Point defects in crystals that contain aluminium: computed maximum shift of a host atom, outward shift of the neighbours and defect formation energy

Below you will find maximum shift of a host atom, outward shift of the neighbours and defect formation energy of 11 point defects in crystals that contain aluminium. The numbers come from PET-OMat-S calculations run in UPET 0.3.1.

```
crystal     crystal structure                                                                     defect  max. shift of a host atom (Å)  mean outward shift of neighbours (Å)  defect formation energy (eV)
MnAlCu2               Heusler                                        Al-on-Cu antisite, cell of 32 atoms                          0.093                                   0.1                         0.224
Al4Sb2AsP                  Cm                                         Sb-on-P antisite, cell of 32 atoms                          0.235                                   0.2                         0.700
Al8NiCuMo2             P4/mmm                Cu-on-Mo antisite (next to 8 Al and 2 Cu), cell of 24 atoms                          0.075                                   0.0                         1.680
Al4Sb3P                 P-42m  P-on-Al antisite, −1% biaxial strain in the (001) plane, cell of 32 atoms                          0.217                                   0.1                         1.704
Al2PtIr                P4/mmm                                        Ir-on-Al antisite, cell of 32 atoms                          0.184                                   0.0                         2.098
Cr4AlCuSe8              F-43m                                               Cr vacancy, cell of 27 atoms                          0.183                                   0.0                         2.233
Al2SbAs                   R3m                                        Al-on-Sb antisite, cell of 28 atoms                          0.145                                  −0.1                         2.237
Al5GaAs2P4                 Cm                Ga-on-As antisite (next to 2 Al and 2 Ga), cell of 36 atoms                          0.100                                   0.0                         2.618
Al4InCuS8                 R3m           Cu-on-S antisite (next to 2 Al, 1 Cu and 1 In), cell of 28 atoms                          1.070                                  −0.1                         2.786
GaAlP2                     Cm                                  P vacancy (site 3 of 6), cell of 35 atoms                          0.121                                  −0.1                         3.625
Al3As2P                 I-4m2                                               As vacancy, cell of 53 atoms                          0.225                                  −0.1                         3.673
```

Of all the crystals listed, the As vacancy in Al3As2P has the highest defect formation energy (3.673 eV) and the Al-on-Cu antisite in MnAlCu2 the lowest (0.224 eV). In most cases a higher defect formation energy goes along with a smaller outward shift of the neighbours. The Sb-on-P antisite in Al4Sb2AsP goes against this: its defect formation energy is higher than that of the Al-on-Cu antisite in MnAlCu2 (0.700 eV against 0.224 eV), yet its outward shift of the neighbours is larger (0.2 Å against 0.1 Å). For the record, the defects carry no charge, and the energies assume atoms are exchanged with the pure elements.